For 7 films with (11-20) faces, the table gives the work function and density of states near the Fermi level as calculated with PBEsol in CP2K. A relaxation with PBE provides the crystal structures for these calculations.

```
crystal,crystal structure,film,work function (eV),DOS within 0.2 eV of the Fermi level (states/eV per atom)
InBP2(11-20),P3m1,5.5 Å,5.1,0.3
TaWN2(11-20),P-6m2,8.7 Å,4.5,0.3
WSiC2(11-20),P3m1,7.8 Å,4.6,0.4
HfNb2VC4(11-20),R3m,6.3 Å,4.0,0.5
CoPdO2(11-20),R-3m,8.6 Å,4.6,0.6
HfVN2(11-20),P-6m2,4.5 Å,3.6,0.8
Nb2C(11-20),CdI2 type,6.3 Å,3.5,0.8
```

InBP2(11-20) shows the largest work function in the table, at 5.1 eV, while Nb2C(11-20) has the smallest, at 3.5 eV. The table shows a tendency for work function to fall where density of states near the Fermi level rises. One departure is seen for WSiC2(11-20), whose density of states near the Fermi level of 0.4 states/eV per atom is higher than the 0.3 states/eV per atom of TaWN2(11-20), while its work function of 4.6 eV is larger than the 4.5 eV of TaWN2(11-20).